**Computed minimum optical phonon frequency, mean nearest-neighbour distance and maximum zone-centre phonon frequency without LO shift for crystals that contain gallium**

For 17 crystals that contain gallium, the minimum optical phonon frequency, mean nearest-neighbour distance and maximum zone-centre phonon frequency without LO shift given below were obtained from r2SCAN calculations carried out in the unnamed code.

```
crystal             min. optical phonon at Γ (cm⁻¹)  mean nearest-neighbour distance (Å)  max. phonon at Γ, no LO shift (cm⁻¹)
LiGaMo2O8 (P-1)                                  71                               1.7979                                995.38
Sr2NbGaO6 (Fm-3m)                               −95                               2.1351                                851.11
GaAlN2 (P4/mmm)                                 234                               2.0665                                671.05
Ga3P2N (P3m1)                                    76                               2.1562                                588.15
GaBSb2 (R3m)                                     61                               2.3848                                554.95
Al2Ga3P5 (R3m)                                   60                               2.3641                                471.86
AlGa2SbP2 (Imm2)                                 75                               2.4319                                408.89
Ga7Sb2As2P3 (R3m)                                34                               2.4333                                365.80
LiGaSnS4 (I-4)                                  102                               2.3249                                364.70
GaInAg2S4 (I-4)                                  32                               2.3796                                342.65
Ga6Sb3AsP2 (Pmm2)                                47                               2.5010                                338.01
AlGa4Sb5 (R3m)                                   35                               2.6570                                325.25
Al3Ga2InSb6 (Pm)                                 38                               2.6738                                324.59
AlGaInSb3 (P3m1)                                 36                               2.6898                                317.59
ScGa3 (Cu3Au type)                              127                               2.8814                                256.08
Ga4BiSbAs2 (Pmm2)                                45                               2.5447                                239.58
Ga4Sb3As (Amm2)                                  46                               2.5615                                233.33
```

The mean nearest-neighbour distance ranges from 1.7979 Å for LiGaMo2O8 to 2.8814 Å for ScGa3. Mean nearest-neighbour distance and maximum zone-centre phonon frequency without LO shift are negatively correlated in this set: crystals whose mean nearest-neighbour distance is larger mostly have a lower maximum zone-centre phonon frequency without LO shift. The trend does not hold for GaBSb2 and LiGaSnS4. Although the mean nearest-neighbour distance of GaBSb2, 2.3848 Å, is larger than that of LiGaSnS4, 2.3249 Å, the maximum zone-centre phonon frequency without LO shift of GaBSb2 (554.95 cm⁻¹) is higher than that of LiGaSnS4 (364.70 cm⁻¹).

By the convention used in the table, an imaginary phonon frequency appears as a negative number. A structure with such a frequency is not stable in the form considered.